This table gives calculated lattice parameter b and lattice parameter a for 8 crystals of space group Immm that contain selenium. All values come from PBEsol calculations that we run in SIESTA 5.4.2.

| crystal | b (Å) | a (Å) |
|---|---|---|
| HgPb2TeSe2 | 6.0638 | 4.3490 |
| CdPb2TeSe2 | 6.0983 | 4.3127 |
| ZnPb2TeSe2 | 6.0122 | 4.1820 |
| Mg3Te2Se | 5.8047 | 4.0904 |
| Y2Se3 | 5.6275 | 4.0245 |
| BiSbSe3 | 5.9322 | 3.9619 |
| In2Se3 | 5.7103 | 3.9020 |
| Zn3Se2S | 5.1841 | 3.6399 |

HgPb2TeSe2 has the largest lattice parameter a in the table (4.3490 Å), and Zn3Se2S has the smallest lattice parameter a (3.6399 Å). As a rule, the table shows a larger lattice parameter b for crystals whose lattice parameter a is larger. The trend breaks for HgPb2TeSe2 and CdPb2TeSe2. Although the lattice parameter a of HgPb2TeSe2 is larger (4.3490 Å, compared with 4.3127 Å for CdPb2TeSe2), the lattice parameter b of HgPb2TeSe2 is smaller (6.0638 Å, compared with 6.0983 Å). We see a steady rise of the lattice parameter a along ZnPb2TeSe2 4.1820 Å, CdPb2TeSe2 4.3127 Å, HgPb2TeSe2 4.3490 Å, where each step swaps one element for the next heavier member of its group.